For 10 single layers, the electron affinity, minimum direct gap and in-plane Young's modulus were calculated with PBEsol+D3, using SIESTA 5.4.2, and are listed in the table.

```json
[
  {"crystal": "CdCl2", "electron affinity (eV)": 3.707, "minimum direct gap (eV)": 4.2, "in-plane Young's modulus (N/m)": 30.52},
  {"crystal": "CdF2", "electron affinity (eV)": 4.894, "minimum direct gap (eV)": 3.9, "in-plane Young's modulus (N/m)": 45.12},
  {"crystal": "CdBr2", "electron affinity (eV)": 3.517, "minimum direct gap (eV)": 3.6, "in-plane Young's modulus (N/m)": 30.42},
  {"crystal": "CuI", "electron affinity (eV)": 1.992, "minimum direct gap (eV)": 2.5, "in-plane Young's modulus (N/m)": 30.08},
  {"crystal": "GaTe", "electron affinity (eV)": 3.649, "minimum direct gap (eV)": 2.0, "in-plane Young's modulus (N/m)": 60.82},
  {"crystal": "CuBr", "electron affinity (eV)": 3.151, "minimum direct gap (eV)": 2.0, "in-plane Young's modulus (N/m)": 20.31},
  {"crystal": "CuCl", "electron affinity (eV)": 3.770, "minimum direct gap (eV)": 1.6, "in-plane Young's modulus (N/m)": 16.03},
  {"crystal": "Bi2S3", "electron affinity (eV)": 5.290, "minimum direct gap (eV)": 1.5, "in-plane Young's modulus (N/m)": 68.81},
  {"crystal": "Bi2Se3", "electron affinity (eV)": 5.024, "minimum direct gap (eV)": 1.4, "in-plane Young's modulus (N/m)": 65.41},
  {"crystal": "Bi2Te3", "electron affinity (eV)": 4.318, "minimum direct gap (eV)": 1.3, "in-plane Young's modulus (N/m)": 61.07}
]
```

Crystals with a larger electron affinity tend to have a higher in-plane Young's modulus as well. For CuCl and CdBr2, the relation is reversed. The electron affinity of CuCl is larger (3.770 eV against 3.517 eV), but its in-plane Young's modulus is lower (16.03 N/m against 30.42 N/m).